The values below are mean nearest-neighbour distance and formation energy of 17 crystals of space group P-3m1, computed with PBEsol as implemented in GPAW.

| crystal | mean nearest-neighbour distance (Å) | formation energy (eV/atom) |
|---|---|---|
| SrCa2Hg3 | 3.229 | -0.5876 |
| Rb2Hg7 | 3.144 | -0.2201 |
| ZnPb2TeSe2 | 2.910 | -0.3667 |
| CuAu3Sn4 | 2.720 | -0.1936 |
| Ba2TiNbS6 | 2.621 | -1.6718 |
| Ba2TiVS6 | 2.562 | -1.5970 |
| GaAuS2 | 2.559 | -0.1543 |
| MnZnS2 | 2.525 | -0.4665 |
| Al2Ni | 2.455 | -0.3082 |
| NiGeS2 | 2.420 | -0.2536 |
| Be2PbS3 | 2.411 | -0.4835 |
| ZrHfN2 | 2.280 | -1.5680 |
| Ba3Zr2SnO9 | 2.248 | -3.0429 |
| Ba3Hf2SnO9 | 2.245 | -3.0539 |
| Hf3Nb2SiN6 | 2.144 | -1.2703 |
| Hf3V3Al6C10 | 2.067 | -0.3683 |
| Rb4TiPtH12 | 2.005 | -0.2004 |

Sorting by formation energy gives no clear order in mean nearest-neighbour distance. With -0.3667 eV/atom and -0.3683 eV/atom, the formation energy of ZnPb2TeSe2 and Hf3V3Al6C10 is almost equal. Their mean nearest-neighbour distance differs clearly, 2.910 Å for ZnPb2TeSe2 and 2.067 Å for Hf3V3Al6C10.